The table below lists the c-axis Drude plasma energy, product of resistivity and mean free path, density of states near the Fermi level and formation energy of 15 crystals that contain molybdenum, all calculated with PBEsol in the unnamed plane-wave code.

| crystal | c-axis Drude plasma energy (eV) | resistivity × mean free path (×10⁻¹⁶ Ω m²) | DOS within 0.2 eV of the Fermi level (states/eV per atom) | formation energy (eV/atom) |
|---|---|---|---|---|
| Ti2Mo (P-3m1) | 6.30 | 8.0 | 1.3 | −0.0948 |
| Ru2WMo (P4/mmm) | 7.77 | 4.5 | 1.0 | 0.0609 |
| VWMoC (P3m1) | 1.81 | 8.5 | 1.0 | 0.1786 |
| TiCu2Mo (P-6m2) | 4.74 | 7.6 | 0.9 | 0.2213 |
| VMoC2 (R3m) | 4.69 | 8.9 | 0.7 | 0.2890 |
| Al2RhMo (P4/mmm) | 7.26 | 7.9 | 0.6 | −0.4969 |
| TiTaAlMo (P4mm) | 3.25 | 20.8 | 0.5 | −0.2780 |
| W2Mo (I4/mmm) | 7.82 | 7.4 | 0.5 | −0.0054 |
| TaW2Mo3 (P4/mmm) | 7.12 | 7.9 | 0.5 | −0.0995 |
| MoSb (WC type) | 4.73 | 14.4 | 0.5 | 0.2118 |
| TaMo2 (P4/mmm) | 7.09 | 7.7 | 0.5 | −0.1546 |
| TaWMoN3 (P3m1) | 5.03 | 8.3 | 0.4 | −0.6857 |
| TaMo2 (I4/mmm) | 6.74 | 8.7 | 0.4 | −0.1708 |
| MoSiC2 (R3m) | 2.34 | 18.8 | 0.4 | 0.2816 |
| MoSiGe (P4/nmm) | 2.62 | 52.9 | 0.1 | −0.4153 |

The highest c-axis Drude plasma energy belongs to W2Mo (7.82 eV). The lowest c-axis Drude plasma energy belongs to VWMoC (1.81 eV). As a rule of thumb for this table, the product of resistivity and mean free path is smaller in crystals whose c-axis Drude plasma energy is higher.

Not every pair fits. TiTaAlMo has a c-axis Drude plasma energy of 3.25 eV and VWMoC one of 1.81 eV, so the c-axis Drude plasma energy of TiTaAlMo is higher, but the product of resistivity and mean free path of TiTaAlMo is larger: 20.8 ×10⁻¹⁶ Ω m², compared with 8.5 ×10⁻¹⁶ Ω m² for VWMoC. Taking only the 3 crystals that contain carbon, we get a mean c-axis Drude plasma energy of 2.95 eV. The other crystals give 5.87 eV.